## Computed band gap, lattice parameter c and density of crystals of space group P3_221

The band gap, lattice parameter c and density given here for 6 crystals of space group P3_221 came from LDA calculations run in Quantum ESPRESSO 7.5.

```
crystal  band gap (eV)   c (Å)  density (g/cm³)
Te                0.00  5.9084              6.8
Se                0.21  5.1261              5.7
SnO2              1.49  6.0774              5.7
GeO2              3.46  5.6203              4.5
HfO2              4.40  6.6480              5.0
SiO2              5.95  5.3502              2.7
```

The band gap was largest for SiO2 and smallest for Te, with values of 5.95 eV and 0.00 eV. A higher density tended to go with a smaller band gap in this table. Not every pair followed it. HfO2 had a higher density than GeO2 (5.0 g/cm³ against 4.5 g/cm³), but a band gap of 4.40 eV, which was larger than the 3.46 eV of GeO2. The series SiO2 5.95 eV, GeO2 3.46 eV, SnO2 1.49 eV differed in only one element, taken from successive rows of one group, and its band gap decreased step by step.

The band gaps here were computed with LDA, which usually gives smaller values than measurement.